Table of density and volume per atom for crystals of space group P1

The table below gives the density and volume per atom of 18 crystals of space group P1, calculated with MACE-MPA-0 in MACE 0.3.16.

| crystal | density (g/cm³) | volume per atom (Å³) |
|---|---|---|
| ZrTiSi2O8 | 2.2 | 20.6 |
| ZrHf2Si3N8 | 6.5 | 11.7 |
| Ta3NbO10 | 7.6 | 12.5 |
| TaNbO5 | 5.8 | 14.5 |
| Cd2GeSnAsP3 | 4.8 | 25.4 |
| TaNb2VO10 | 4.9 | 14.1 |
| Al3GaIn6B2Sb12 | 5.2 | 30.8 |
| Hg2GeSnSb3P | 6.5 | 31.5 |
| ZrHfSi2O8 | 2.8 | 22.5 |
| Ba4Se3S5 | 4.1 | 32.1 |
| GaInAsP | 4.8 | 25.1 |
| In2CuSe3Br | 5.0 | 29.1 |
| Na2Ga2SiGe3O12 | 4.4 | 11.7 |
| GaCuHg2Se3S | 6.5 | 25.6 |
| SiGe3O8 | 2.7 | 19.2 |
| ZrHfTi2O8 | 6.1 | 11.2 |
| SiGe2CN4O2 | 3.9 | 11.6 |
| NaLiLa2Ti4O12 | 4.8 | 11.8 |

In the table, Ba4Se3S5 has the largest volume per atom and ZrHfTi2O8 the smallest volume per atom, with values of 32.1 Å³ and 11.2 Å³ respectively. There is no evident connection between the density and the volume per atom among these crystals. To obtain the density, one divides the mean atomic mass (in u) by the volume per atom (in Å³) and multiplies the result by 1.6605, which gives g/cm³. Averaged over the 10 crystals that contain oxygen, the volume per atom is 15.0 Å³. For the remaining crystals it is 26.4 Å³.

The calculations do not establish that all of these crystals can be made. Some of them have so far been described only on paper.